The table below lists the electron affinity, minimum direct gap and ionisation energy of 12 films that contain oxygen, calculated with SCAN in VASP. I should mention that the geometries were relaxed with r2SCAN before these calculations were done.

| crystal | crystal structure | film | electron affinity (eV) | minimum direct gap (eV) | ionisation energy (eV) |
|---|---|---|---|---|---|
| NaReO4(101) | I4_1/a | 9.8 Å | 3.364 | 4.1 | 7.45 |
| NaHO(010) | P2_1/m | 5.1 Å | 1.425 | 3.0 | 4.46 |
| HfO2(100) | Pca2_1 | 5.2 Å | 3.217 | 4.5 | 7.74 |
| BaO(001) | rock salt | 5.5 Å | 0.830 | 2.4 | 3.06 |
| TiSiO4(010) | Pmc2_1 | 15.3 Å | 3.338 | 3.5 | 6.81 |
| MgGeO2(001) | Pnma | 10.1 Å | 3.590 | 2.2 | 5.62 |
| AgReO4(001) | I4_1/a | 11.3 Å | 5.181 | 2.3 | 7.36 |
| SiGeO4(100) | Cmmm | 9.1 Å | 4.957 | 3.2 | 8.19 |
| ZrHfTi2O8(100) | Imm2 | 10.1 Å | 5.410 | 2.0 | 7.44 |
| Cs2O(11-20) | R-3m | 8.2 Å | 1.016 | 1.1 | 2.02 |
| NaLaO2(11-20) | R-3m | 7.2 Å | 0.970 | 3.0 | 3.86 |
| GeO2(110) | I-42d | 5.4 Å | 5.483 | 2.9 | 8.35 |

Looking down the columns, the crystals with the higher ionisation energy usually also have the larger electron affinity. This does not hold for HfO2(100) and MgGeO2(001). Although HfO2(100) has a higher ionisation energy, 7.74 eV against 5.62 eV, its electron affinity of 3.217 eV is smaller than the 3.590 eV of MgGeO2(001). Of NaReO4(101) and AgReO4(001), NaReO4(101) has the higher ionisation energy, 7.45 eV to 7.36 eV, and still its electron affinity (3.364 eV) is smaller than that of AgReO4(001) (5.181 eV). So this pair breaks the tendency too. Of all the crystals here, GeO2(110) has the highest ionisation energy (8.35 eV), while Cs2O(11-20) has the lowest (2.02 eV).